The work function, density of states near the Fermi level and surface energy of 16 films that contain arsenic were calculated with PBEsol, using GPAW 26.7.0, and are collected in the table.

```
crystal          crystal structure    film  work function (eV)  DOS within 0.2 eV of the Fermi level (states/eV per atom)  surface energy (J/m²)
GaCuPtAs(11-20)               P3m1   5.7 Å                 4.8                                                       0.32                   1.09
MnAs(001)                     Pnma   6.0 Å                 4.9                                                       0.77                   1.60
ZnCoAsBr(11-20)                R3m   5.3 Å                 4.8                                                       0.82                   0.38
SrLaPd4As4(010)               C2/m   6.5 Å                 4.0                                                       0.51                   1.07
NiAs2(010)                    Pnnm  14.4 Å                 4.9                                                       0.42                   1.18
BaCoNiAs2(100)               I-4m2   7.9 Å                 3.6                                                       0.68                   0.82
TaSiAs(100)                 P4/nmm   3.5 Å                 4.8                                                       0.53                   1.77
Cr2AlAs(100)                  P2_1  14.0 Å                 4.3                                                       0.79                   1.73
CuAsS(001)                    Pnma   8.1 Å                 4.9                                                       0.53                   1.08
In2SbAs(010)                    Cm  11.4 Å                 4.4                                                       0.44                   0.43
YAs(001)                 rock salt  11.7 Å                 4.1                                                       0.10                   0.78
RuAsN(100)                  Pmn2_1   8.5 Å                 4.5                                                       0.44                   1.66
CaCoNiAs2(100)               I-4m2   4.0 Å                 4.6                                                       0.64                   1.03
BaCu2As2(100)               I4/mmm   4.2 Å                 3.2                                                       0.48                   0.81
Pd2As(10-10)                 P-62m  11.6 Å                 4.9                                                       0.47                   1.01
Ti2AlPt2As(100)             Pmn2_1   7.7 Å                 4.4                                                       0.87                   1.98
```

No clear link between the density of states near the Fermi level and the surface energy can be seen here.